For 16 films that contain tin, the band gap and electron affinity were calculated with r2SCAN+rVV10 in VASP. The results follow. The geometries come from an earlier relaxation with PBEsol.

| crystal | crystal structure | film | band gap (eV) | electron affinity (eV) |
|---|---|---|---|---|
| SnSiO4(100) | P-42_1m | 4.5 Å | 3.256 | 5.143 |
| Li2SnO3(100) | Cmc2_1 | 15.1 Å | 2.749 | 3.792 |
| SiSn(100) | Ama2 | 4.2 Å, H-capped | 2.121 | 3.054 |
| BaCaSn2S4(010) | – | 12 Å, Ca at the surface | 2.094 | 2.426 |
| BaSn2PbS4(010) | – | 12 Å, Pb at the surface | 2.064 | 3.048 |
| SnO2(100) | rutile | 11.9 Å | 2.019 | 6.459 |
| SnSe2(110) | I-42d | 10.2 Å | 1.415 | 4.760 |
| Si2GeSn(11-20) | R3m | 8.2 Å, H-capped | 1.396 | 3.325 |
| Sn2PbS3(11-20) | P-3m1 | 8.2 Å | 1.075 | 3.517 |
| GeSnTeS(11-20) | R3m | 8.3 Å | 0.805 | 4.021 |
| Ge4SnTe5(010) | Cm | 4.2 Å | 0.468 | 3.981 |
| MgSnN2(11-20) | R3m | 5.1 Å | 0.362 | 4.776 |
| Sn4PbSe5(110) | I4/mmm | 9.0 Å | 0.329 | 3.779 |
| SnPbTe2(110) | – | 10 Å, Sn at the surface | 0.292 | 3.768 |
| Cu2SnS3(010) | Cc | 11.4 Å | 0.275 | 4.810 |
| Si6SnC(11-20) | R3m | 3.7 Å | 0.213 | 4.610 |

The band gap and the electron affinity show no evident connection here.